## Computed effective hole mass, formation energy, minimum direct gap and effective electron mass across crystals of space group C2

Calculations with PBEsol in VASP 6.6.1 provided the effective hole mass, formation energy, minimum direct gap and effective electron mass of 6 crystals of space group C2, which are summarized in the table below.

| crystal | hole mass (mₑ) | formation energy (eV/atom) | minimum direct gap (eV) | electron mass (mₑ) |
|---|---|---|---|---|
| ZnCd2S3 | 0.314 | -0.6757 | 1.26 | 0.131 |
| BaLaBiH8 | 0.393 | -0.1485 | 1.41 | 0.590 |
| CsRbSnI3Br3 | 0.859 | -1.2341 | 0.62 | 0.364 |
| CdSi2PbO7 | 1.554 | -2.0243 | 1.55 | 0.368 |
| Y3Sc3Ta2O14 | 1.760 | -3.4422 | 3.65 | 1.304 |
| SiC3O8 | 1.786 | -1.4248 | 6.66 | 1.775 |

There is a general tendency for the minimum direct gap to be larger in crystals whose effective electron mass is larger. Against this trend, BaLaBiH8 has a larger effective electron mass than CdSi2PbO7 (0.590 mₑ versus 0.368 mₑ), and still the minimum direct gap of BaLaBiH8 is smaller: 1.41 eV against 1.55 eV. The minimum direct gap ranges from 0.62 eV for CsRbSnI3Br3 to 6.66 eV for SiC3O8.